Below you'll find maximum atomic spin moment and maximum gap near the Fermi level of 9 point defects in crystals that contain barium, as calculated with SCAN in VASP 6.6.1. All calculations start from structures already relaxed with PBEsol.

```
crystal     crystal structure                                      defect  max. spin moment of an atom (μB)  max. gap near the Fermi level (eV)
BaSnO3       cubic perovskite                                       25% V                             1.033                               2.118
BaSrTi2O6                  Pm                                       25% V                             0.845                               1.157
BaSrMgTeO6              F-43m                Te vacancy, cell of 39 atoms                             0.717                               1.708
Ba2ZrHfO6              P4/mmm                                     16.7% N                             0.593                               2.197
Ba2ZrSnO6              P4/mmm                   P-doped, cell of 40 atoms                             0.327                               0.531
BaTiB2O6                  R-3                  Sb-doped, cell of 40 atoms                             0.309                               2.251
Ba5SrO6                  C2/m  Ba vacancy (site 1 of 3), cell of 23 atoms                             0.257                               2.933
Ba2TiSnO6               Fm-3m                Ba vacancy, cell of 29 atoms                             0.141                               3.137
Ba2HfTiO6               Fm-3m                Ba vacancy, cell of 29 atoms                             0.141                               2.729
```

Crystals with a larger maximum gap near the Fermi level mostly have a smaller maximum atomic spin moment, though not in every case. Against the tendency, BaSnO3 with 25% V and P-doped Ba2ZrSnO6 stand the other way round in maximum atomic spin moment: BaSnO3 with 25% V has the larger maximum gap near the Fermi level (2.118 eV vs. 0.531 eV), but a maximum atomic spin moment of 1.033 μB, which is larger than 0.327 μB.